For 6 crystals of space group P4/mmm that contain indium, the linear thermal expansion coefficient at 300 K, Young's modulus and Poisson's ratio given here were obtained from PBEsol calculations carried out with VASP. The mean atomic mass is fixed by the formula of each crystal and is therefore not a calculated quantity.

```
crystal  linear thermal expansion at 300 K (×10⁻⁶/K)  Young's modulus (GPa)  Poisson's ratio  mean atomic mass (u)
ScInN2                                           9.7                 300.09           0.2425                    47
ScAlIn2                                         17.2                  99.35           0.2727                    75
ScAl2In                                         14.5                 140.41           0.2198                    53
ZrInN2                                           9.6                 214.59           0.3212                    59
InPt5P                                           9.6                 187.75           0.3671                   160
TiInN2                                          12.4                 277.67           0.2852                    48
```

There is a general tendency for the linear thermal expansion coefficient at 300 K to be smaller in crystals whose Poisson's ratio is higher. ScAlIn2 and ScInN2 go against this: ScAlIn2 has the higher Poisson's ratio of the two (0.2727 against 0.2425), yet its linear thermal expansion coefficient at 300 K is larger (17.2 ×10⁻⁶/K against 9.7 ×10⁻⁶/K). A mean Poisson's ratio of 0.2450 is found for the 3 crystals that contain scandium, against 0.3245 for all other entries.